**Elastic constant C33, Poisson's ratio, longitudinal speed of sound and lattice parameter c of crystals of the CdI2 type that contain cobalt**

The table lists elastic constant C33, Poisson's ratio, longitudinal speed of sound and lattice parameter c for 8 crystals of the CdI2 type that contain cobalt. All values were calculated with PET-OMat-S in UPET.

```
crystal  C33 (GPa)  Poisson's ratio  longitudinal speed of sound (km/s)  c (Å)
Mg2Co          120           0.3827                                4.61  6.796
Co2Ag          232           0.3235                                4.81  6.519
CoCu2          274           0.3250                                5.16  6.298
Co2Rh          375           0.2656                                5.72  6.222
Co2Cu          319           0.3062                                5.56  6.182
VCo2           338           0.4184                                5.19  6.173
Al2Co          272           0.3075                                6.34  6.093
CoNi2          379           0.2841                                5.99  6.090
```

Crystals with a higher longitudinal speed of sound mostly have a lower Poisson's ratio. VCo2 and Co2Ag go against the tendency. The longitudinal speed of sound is higher for VCo2, at 5.19 km/s against 4.81 km/s. Its Poisson's ratio is still higher, at 0.4184 against 0.3235. Al2Co and Co2Rh are another exception. Al2Co has the higher longitudinal speed of sound, at 6.34 km/s against 5.72 km/s. Yet its Poisson's ratio is higher, at 0.3075 against 0.2656.